### Density, mean nearest-neighbour distance and minimum direct gap of crystals that contain molybdenum

The table lists the density, mean nearest-neighbour distance and minimum direct gap of 10 crystals that contain molybdenum, calculated with PBEsol in VASP 6.6.1. The mean atomic mass is not a result of the calculations. It follows directly from the chemical formula.

| crystal | structure | density (g/cm³) | mean nearest-neighbour distance (Å) | mean atomic mass (u) | minimum direct gap (eV) |
|---|---|---|---|---|---|
| HfFe2MoSb2 | R3m | 10.16 | 2.4804 | 104.9 | 0.44 |
| Na2ZrMoO6 | R3 | 4.52 | 2.0177 | 32.9 | 2.04 |
| Na2TiMoO6 | R3 | 4.22 | 1.9444 | 28.6 | 1.96 |
| Zn6WMoN8 | Pm | 6.75 | 1.9242 | 49.0 | 2.54 |
| NaMoO3F | P2_1/m | 3.79 | 1.9174 | 31.0 | 3.23 |
| ZrMoO5 | Pm | 4.68 | 1.8802 | 38.2 | 1.12 |
| WMoO6 | I4/mmm | 5.68 | 1.8769 | 47.0 | 0.22 |
| WMoO6 | Pmm2 | 5.60 | 1.8200 | 47.0 | 0.57 |
| WMo2TeO12 | Cm | 5.22 | 1.8178 | 43.5 | 0.80 |
| ZrHfMo4O16 | C2/m | 4.21 | 1.7935 | 41.3 | 2.87 |

For most crystals in the table, a larger minimum direct gap corresponds to a lower density. The trend is broken by Zn6WMoN8 and ZrMoO5. With 2.54 eV, Zn6WMoN8 has a larger minimum direct gap than ZrMoO5 with 1.12 eV, but the density of Zn6WMoN8 (6.75 g/cm³) is higher than that of ZrMoO5 (4.68 g/cm³). The minimum direct gap ranges from 0.22 eV for WMoO6 (I4/mmm) to 3.23 eV for NaMoO3F.